Below are 18 films with (010) faces with their surface energy, density of states near the Fermi level and work function. All values come from LDA calculations run in Quantum ESPRESSO 7.5.

\begin{tabular}{lrrrrr}
\hline
crystal & crystal structure & film & surface energy (J/m²) & DOS within 0.2 eV of the Fermi level (states/eV per atom) & work function (eV) \\
\hline
LiMg2Sn(010) & Cm & 9.7 Å & 0.7 & 0.4 & 3.440 \\
HfTiN2(010) & C2/m & 6.1 Å & 3.3 & 0.5 & 3.646 \\
TiSi(010) & Cmmm & 10.2 Å & 1.5 & 0.7 & 3.939 \\
ZrTiSi2(010) & P2\_1/m & 7.3 Å & 2.2 & 0.6 & 3.969 \\
Ti3AlCu2(010) & Pmmn & 8.3 Å & 2.3 & 1.0 & 4.361 \\
TiNbO4(010) & Cmmm & 10.0 Å & 0.8 & 0.6 & 4.372 \\
Ta2VCN2(010) & Amm2 & 17.8 Å & 4.0 & 0.5 & 4.473 \\
TiTaAl4(010) & Amm2 & 7.7 Å & 2.0 & 0.5 & 4.559 \\
Ta2NbCN2(010) & Amm2 & 4.6 Å & 3.9 & 1.1 & 4.634 \\
TiVSi4(010) & Amm2 & 3.4 Å & 2.4 & 1.2 & 4.757 \\
TiVCo2Si2(010) & P2\_1/m & 3.6 Å & 2.8 & 1.0 & 4.798 \\
NbW(010) & Cmmm & 4.5 Å & 3.0 & 1.2 & 4.803 \\
NbWMo(010) & Fmm2 & 9.0 Å & 3.2 & 0.7 & 4.849 \\
TiTaWMo(010) & Cmm2 & 4.5 Å & 2.8 & 1.1 & 4.893 \\
TiMo(010) & Cmme & 6.8 Å & 2.6 & 1.4 & 4.931 \\
AuSe(010) & C2/m & 5.6 Å & 1.0 & 0.5 & 5.131 \\
NiMo2B2(010) & Immm & 6.7 Å & 3.6 & 0.5 & 5.372 \\
VRuO4(010) & P2\_1/c & 9.5 Å & 1.3 & 0.6 & 5.625 \\
\hline
\end{tabular}

At the two ends of the surface energy range are Ta2VCN2(010), with 4.0 J/m², and LiMg2Sn(010), with 0.7 J/m². The density of states near the Fermi level and the surface energy show no clear relation in this table. The mean surface energy is 3.7 J/m² for the 3 crystals that contain nitrogen and 2.1 J/m² for all others.